This page collects calculated Fermi velocities for 10 crystals of two elements. The calculations used revTPSS in VASP 6.6.1. The crystal structures were relaxed beforehand with PBEsol. Mean atomic masses were not calculated. They were taken from the formulas.

| crystal | mean atomic mass (u) | mean Fermi velocity (×10⁵ m/s) |
|---|---|---|
| InSe (CsCl type) | 96.90 | 8.89 |
| YGa2 (P6/mmm) | 76.12 | 6.55 |
| YPb2 (P6/mmm) | 167.77 | 6.13 |
| IrMo (Pmma) | 144.09 | 5.79 |
| SiSn (P-3m1) | 73.40 | 4.96 |
| ZnSe (rock salt) | 72.18 | 4.90 |
| CuO (rock salt) | 39.77 | 4.79 |
| YMg2 (P6/mmm) | 45.84 | 4.53 |
| VMn2 (CdI2 type) | 53.61 | 3.30 |
| NiO (rock salt) | 37.35 | 2.38 |

Crystals with a higher Fermi velocity mostly have a higher mean atomic mass as well. The tendency does not hold for InSe compared with YPb2. InSe has the higher Fermi velocity, 8.89 ×10⁵ m/s against 6.13 ×10⁵ m/s. Its mean atomic mass of 96.90 u is still lower than the 167.77 u of YPb2. Another exception is YGa2 compared with IrMo. The higher Fermi velocity belongs to YGa2, with 6.55 ×10⁵ m/s versus 5.79 ×10⁵ m/s for IrMo. The mean atomic mass of YGa2 is still lower, at 76.12 u versus 144.09 u for IrMo. The highest Fermi velocity in the table belongs to InSe, at 8.89 ×10⁵ m/s. The lowest belongs to NiO, at 2.38 ×10⁵ m/s.